Table of minimum direct gap, electron affinity and ionisation energy for films with (10-10) faces

For 12 films with (10-10) faces, the table gives the minimum direct gap, electron affinity and ionisation energy as calculated with PBE in the unnamed plane-wave code.

```
crystal               crystal structure                    film  minimum direct gap (eV)  electron affinity (eV)  ionisation energy (eV)
CdS(10-10)                     wurtzite                  14.5 Å                    1.360                    4.60                    5.96
InN(10-10)                     wurtzite                   6.2 Å                    0.641                    4.55                    5.19
AlInCu2O4(10-10)                  P-3m1                  10.8 Å                    0.793                    4.54                    4.93
MgCdO2(10-10)                      R-3m                   3.6 Å                    0.339                    4.47                    4.81
Mg2TeSe(10-10)                        –  7 Å, Se at the surface                    1.579                    4.04                    5.62
Cd6TeSe2S3(10-10)                  P31m                   6.5 Å                    1.771                    4.02                    5.79
AlAs(10-10)                    wurtzite                  10.4 Å                    1.674                    3.77                    5.34
Mg2Zn3SnSe3S3(10-10)               P31m                  12.1 Å                    1.538                    3.48                    5.02
LiMgP(10-10)                      P-62m                  11.3 Å                    0.822                    3.13                    3.77
AlN(10-10)                     wurtzite                   8.1 Å                    2.598                    3.09                    5.62
Na3LiI4(10-10)                     R-3m                   3.9 Å                    2.996                    2.63                    5.55
GeC(10-10)                     wurtzite        11.3 Å, H-capped                    2.583                    1.80                    4.38
```

In the table, Na3LiI4(10-10) has the largest minimum direct gap, at 2.996 eV, and MgCdO2(10-10) has the smallest minimum direct gap, at 0.339 eV. A larger minimum direct gap generally goes with a smaller electron affinity. Compare CdS(10-10) with MgCdO2(10-10): the minimum direct gap is 1.360 eV and 0.339 eV, so CdS(10-10) has the larger minimum direct gap. The electron affinity of CdS(10-10) (4.60 eV) is nevertheless larger than that of MgCdO2(10-10) (4.47 eV). The same deviation also occurs for Mg2TeSe(10-10) and LiMgP(10-10). With 1.579 eV, Mg2TeSe(10-10) has the larger minimum direct gap of the two (LiMgP(10-10): 0.822 eV), yet its electron affinity of 4.04 eV is larger than the 3.13 eV of LiMgP(10-10).